Using VASP with PBEsol, we calculated the mean nearest-neighbour distance and maximum atomic spin moment of 7 films that contain copper. The results are tabulated here.

```
crystal         crystal structure                    film  mean nearest-neighbour distance (Å)  max. spin moment of an atom (μB)
MnCu2Sn(001)                 Cmcm                   8.6 Å                                 2.61                              3.73
Ni2Cu3Pt3(111)                  –  8 Å, Pt at the surface                                 2.49                              0.24
FeCu(110)                  P4/mmm                   5.2 Å                                 2.44                              2.90
Co2Cu3(001)                  Immm                  12.6 Å                                 2.43                              1.75
NiCu(001)                    C2/m                  15.4 Å                                 2.42                              0.28
CoCu(100)                  P4/nmm                   3.6 Å                                 2.36                              1.77
CoNiCu(100)                  Imm2                   3.7 Å                                 2.32                              1.91
```

Mean nearest-neighbour distances range from 2.32 Å for CoNiCu(100) to 2.61 Å for MnCu2Sn(001). No clear relation between mean nearest-neighbour distance and maximum atomic spin moment is apparent in this table. For Co2Cu3(001) and NiCu(001), the mean nearest-neighbour distances almost coincide at 2.43 Å and 2.42 Å, while the maximum atomic spin moments are 1.75 μB and 0.28 μB.